The table lists 11 crystals that contain titanium with their volume per atom and net spin moment per atom. All values were calculated with PBE in VASP.

| crystal | structure | volume per atom (Å³) | net moment per atom (μB) |
|---|---|---|---|
| Ti2FeNiO6 | R3 | 10.40 | 0.60 |
| Ti10FeSb5 | I422 | 18.03 | 0.07 |
| LuTiFe11 | Imm2 | 12.80 | 1.62 |
| Ti2Nb4Fe7 | R-3m | 13.86 | 0.66 |
| TiTe | rock salt | 23.21 | 0.67 |
| TiVP2 | Imm2 | 14.41 | 0.07 |
| Hf3Ti6Cr4Ni | P6_3/mmc | 16.21 | 0.00 |
| TiMn2Ir5B2 | P4/mbm | 13.23 | 0.00 |
| Ti3Co2SiGe2 | Cmcm | 14.32 | 0.00 |
| Ti2Cr3Ga3Au | P6_3/mcm | 15.56 | 0.85 |
| NaTiSi2O6 | C2/c | 11.19 | 0.10 |

A similar net spin moment per atom does not mean a similar volume per atom. Ti2Nb4Fe7 has 0.66 μB and TiTe has 0.67 μB, but their volumes per atom are 13.86 Å³ and 23.21 Å³. No clear link between the net spin moment per atom and the volume per atom appears in these results. The 4 crystals that contain iron have a mean net spin moment per atom of 0.74 μB. The others have a mean of 0.24 μB.

The volumes here come from PBE, which usually overestimates them slightly. The densities are therefore slightly too low.